Calculations with PBEsol, carried out in VASP 6.6.1, gave the ionisation energy, band gap and surface energy of 12 films with (110) faces that contain fluorine shown in the table.

| crystal | crystal structure | film | ionisation energy (eV) | band gap (eV) | surface energy (J/m²) |
|---|---|---|---|---|---|
| MgF2(110) | rutile | 13.1 Å | 8.93 | 5.90 | 0.671 |
| K2SiF6(110) | Fm-3m | 5.7 Å | 8.28 | 6.93 | 0.176 |
| ZnF2(110) | rutile | 13.3 Å | 8.19 | 2.95 | 0.458 |
| MgZnHF3(110) | Cmcm | 4.5 Å | 8.05 | 5.92 | 0.444 |
| CsKSiF6(110) | F-43m | 12.1 Å | 7.84 | 6.69 | 0.116 |
| Rb2NiF6(110) | Fm-3m | 11.9 Å | 7.71 | 1.43 | 0.184 |
| Cs2PdF6(110) | Fm-3m | 6.3 Å | 7.09 | 2.32 | 0.140 |
| Cs2PtF6(110) | Fm-3m | 9.5 Å | 6.50 | 2.44 | 0.141 |
| NaF(110) | rock salt | 9.8 Å | 6.24 | 4.96 | 0.658 |
| Sn2IF3(110) | Cmcm | 12.2 Å | 5.36 | 2.63 | 0.175 |
| HfNF(110) | half-Heusler | 12.7 Å | 5.02 | 3.17 | 1.195 |
| Na2HF(110) | P4/mmm | 4.7 Å | 4.61 | 3.89 | 0.246 |

In this set of crystals, the band gap varied without any apparent dependence on the surface energy. The 3 crystals that contain caesium had a mean surface energy of 0.132 J/m², compared with 0.467 J/m² for the remainder.